For 9 crystals that contain lead, effective electron mass, band gap and formation energy were computed with rVV10, using the unnamed plane-wave code, and are collected below.

| crystal | structure | electron mass (mₑ) | band gap (eV) | formation energy (eV/atom) |
|---|---|---|---|---|
| GePbF4 | P2_1 | 1.130 | 3.71 | -2.3692 |
| Pb3I5Br | P3m1 | 0.405 | 1.95 | -1.0194 |
| Pb4NClF4 | Cm | 0.697 | 1.82 | -1.4776 |
| Ge4Sn2Pb2SeS7 | Cm | 0.337 | 0.97 | -0.5081 |
| Mg5CdPb6O12 | I4mm | 0.355 | 0.88 | -1.6734 |
| ScPbAsBr2 | P-6m2 | 0.316 | 0.79 | -0.7303 |
| Ge2SnPbSe3S | Cm | 0.327 | 0.73 | -0.4064 |
| Ge2Pb2TeSe2S | Pm | 0.347 | 0.43 | -0.3309 |
| ZnPbTe2 | P6_3mc | 0.205 | 0.42 | -0.3141 |

Crystals with a larger band gap tend to have a lower formation energy, though not in every case. Compared with Mg5CdPb6O12, Pb3I5Br has a larger band gap, 1.95 eV against 0.88 eV, and nevertheless a higher formation energy, -1.0194 eV/atom against -1.6734 eV/atom. The largest band gap in the table belongs to GePbF4 (3.71 eV), the smallest band gap to ZnPbTe2 (0.42 eV).